# Mean nearest-neighbour distance and surface energy in a set of films with (110) faces

Below are 13 films with (110) faces. Their mean nearest-neighbour distance and surface energy come from SevenNet-l3i5 calculations carried out in SevenNet.

\begin{tabular}{lrrrr}
\hline
crystal & crystal structure & film & mean nearest-neighbour distance (Å) & surface energy (J/m²) \\
\hline
MnAl2Ni(110) & P4/mmm & 4.0 Å & 2.502 & 1.636 \\
CoCuPt2(110) & Pmmm & 6.5 Å & 2.581 & 1.672 \\
CoNiMo2(110) & Pmmm & 6.5 Å & 2.551 & 2.029 \\
Co(110) & fcc & 7.5 Å & 2.385 & 2.269 \\
Al2NiRh(110) & P4/mmm & 6.2 Å & 2.508 & 1.589 \\
SiO2(110) & C222\_1 & 4.4 Å & 1.639 & 0.549 \\
TiMoN(110) & Imma & 5.9 Å & 2.000 & 2.161 \\
TaAl(110) & P4/mmm & 6.0 Å & 2.830 & 2.004 \\
YScN2(110) & P4/mmm & 16.5 Å & 2.308 & 0.843 \\
MnCo2Si(110) & Heusler & 7.9 Å & 2.384 & 1.813 \\
YPt2Ge2(110) & P4/nmm & 4.2 Å & 2.595 & 0.831 \\
AlPt(110) & CsCl type & 17.3 Å & 2.624 & 0.835 \\
ScN(110) & rock salt & 11.2 Å & 2.179 & 2.562 \\
\hline
\end{tabular}

Among these crystals, SiO2(110) has the smallest mean nearest-neighbour distance, 1.639 Å, while that of TaAl(110) is largest, 2.830 Å. Sorting the crystals by mean nearest-neighbour distance gives no clear pattern in their surface energy.